This entry collects the volume per atom and basal-plane lattice thermal conductivity at 300 K of 12 crystals that contain gallium. All values come from r2SCAN calculations run in the unnamed code.

```
crystal,volume per atom (Å³),basal-plane lattice thermal conductivity at 300 K (W/(m K))
Al3GaIn2As6 (P3m1),24.65,25.71
Ga4SbAs2P (R3m),23.56,26.77
AlGa7N8 (P3m1),11.25,135.08
Ga3In2N5 (I-4m2),12.95,91.18
Ga2InAs2P (P3m1),23.75,20.65
Al3GaInN5 (R3m),11.59,108.64
Ga6SbP5 (P3m1),21.57,39.42
AlGaInN3 (P3m1),12.40,93.78
Ga3B2P5 (R3m),16.73,37.04
GaIn3N4 (P6_3mc),14.43,56.40
GaIn2As3 (I-4m2),26.51,18.29
Ga3Fe (P4_2/mnm),15.53,6.20
```

- Crystals with a larger volume per atom tend to have a lower basal-plane lattice thermal conductivity at 300 K, though the trend is not strict.
- Not every pair follows it, however. For Al3GaIn2As6 the volume per atom is 24.65 Å³ and for Ga3Fe it is 15.53 Å³, so Al3GaIn2As6 has the larger volume per atom, but its basal-plane lattice thermal conductivity at 300 K of 25.71 W/(m K) is higher than the 6.20 W/(m K) found for Ga3Fe.
- Of the crystals in the table, AlGa7N8 has the highest basal-plane lattice thermal conductivity at 300 K, at 135.08 W/(m K), and Ga3Fe has the lowest, at 6.20 W/(m K).
- Taking only the 5 crystals that contain nitrogen, the basal-plane lattice thermal conductivity at 300 K averages 97.02 W/(m K), whereas the others average 24.87 W/(m K).

Not all of the crystals listed here are necessarily accessible in practice, since calculations of this kind do not settle that question, and some exist only on paper.